For 11 crystals that contain indium, the Young's modulus and elastic constant C13 were calculated with r2SCAN+D3(BJ) using the unnamed plane-wave code. The results are collected in the following table.

\begin{tabular}{lrr}
\hline
crystal & Young's modulus (GPa) & C13 (GPa) \\
\hline
InAgS2 (I-42d) & 38.87 & 56.61 \\
LuInCu2O4 (P-3m1) & 105.30 & 108.12 \\
InSbTeSe2 (R3m) & 41.91 & 18.61 \\
YInO3 (R32) & 169.99 & 115.31 \\
ScInN2 (P3m1) & 133.82 & 111.93 \\
InAgSe2 (I-42d) & 35.40 & 48.67 \\
Sc3In2N5 (I4/mmm) & 340.86 & 131.18 \\
In2AsP (R3m) & 81.60 & 36.80 \\
InGeTe3 (P-31m) & 37.88 & 9.30 \\
In4Se3S (P3m1) & 38.67 & 11.67 \\
AlInAsP (P3m1) & 96.29 & 38.17 \\
\hline
\end{tabular}

- Ordering the crystals by Young's modulus shows that the elastic constant C13 mostly follows. Those with a higher Young's modulus usually have a higher elastic constant C13.
- Against this tendency, InSbTeSe2 has a higher Young's modulus than InAgSe2 (41.91 GPa and 35.40 GPa) but a lower elastic constant C13 (18.61 GPa and 48.67 GPa).
- Averaged over the 3 crystals that contain selenium, the Young's modulus is 38.66 GPa. The average for the other crystals is 125.58 GPa.
- The highest Young's modulus in the table belongs to Sc3In2N5 (340.86 GPa), whereas the lowest Young's modulus is found for InAgSe2 (35.40 GPa).

Whether all of these crystals can actually be made is not addressed by calculations of this kind. Several exist only on paper.